Using r2SCAN in VASP, I worked out the lattice parameter a, Debye temperature and Poisson's ratio for 12 crystals of the NiAs type, and these calculated values make up the table below.

| crystal | a (Å) | elastic Debye temperature (K) | Poisson's ratio |
|---|---|---|---|
| SnTe | 4.399 | 188.9 | 0.281 |
| PbS | 4.112 | 217.1 | 0.292 |
| GaAs | 3.736 | 218.5 | 0.390 |
| NiSe | 3.653 | 238.7 | 0.413 |
| PaN | 3.421 | 287.9 | 0.362 |
| SiGe | 3.784 | 339.6 | 0.320 |
| HfSe | 3.446 | 346.3 | 0.234 |
| NbSe | 3.427 | 405.9 | 0.276 |
| MgS | 3.639 | 547.4 | 0.245 |
| WN | 2.832 | 600.3 | 0.251 |
| VN | 2.758 | 953.6 | 0.235 |
| AlN | 2.830 | 1149.2 | 0.194 |

There is a general tendency for the lattice parameter a to be smaller where the Debye temperature is higher. MgS goes against this. Its Debye temperature is higher than that of PaN (547.4 K against 287.9 K), yet its lattice parameter a is larger (3.639 Å against 3.421 Å).